Sheets that contain scandium: minimum direct gap and mean nearest-neighbour distance

For a first look at sheets that contain scandium, the table shows the minimum direct gap and mean nearest-neighbour distance of 9 of them, as calculated with PBE in GPAW.

```
crystal       minimum direct gap (eV)  mean nearest-neighbour distance (Å)
ScBi2SbTe6                       1.25                               2.9770
ScSbS3                           1.68                               2.6108
ScBiTe2Se                        1.06                               2.9344
Sc2Se2S                          1.91                               2.6336
Sc2GeTe2Se2                      0.81                               2.7276
ScNb2InSe4S4                     0.18                               2.5054
Sc4SeS5                          1.29                               2.4969
Sc2GeTe4                         1.19                               2.8582
ScGeSbTe4                        0.74                               2.9481
```

If you compare the mean nearest-neighbour distance with the minimum direct gap, no clear pattern shows up in this table. The largest minimum direct gap belongs to Sc2Se2S (1.91 eV), and the smallest to ScNb2InSe4S4 (0.18 eV). The mean nearest-neighbour distance is almost equal for ScNb2InSe4S4 (2.5054 Å) and Sc4SeS5 (2.4969 Å). Their minimum direct gap, however, differs clearly, with 0.18 eV for ScNb2InSe4S4 and 1.29 eV for Sc4SeS5.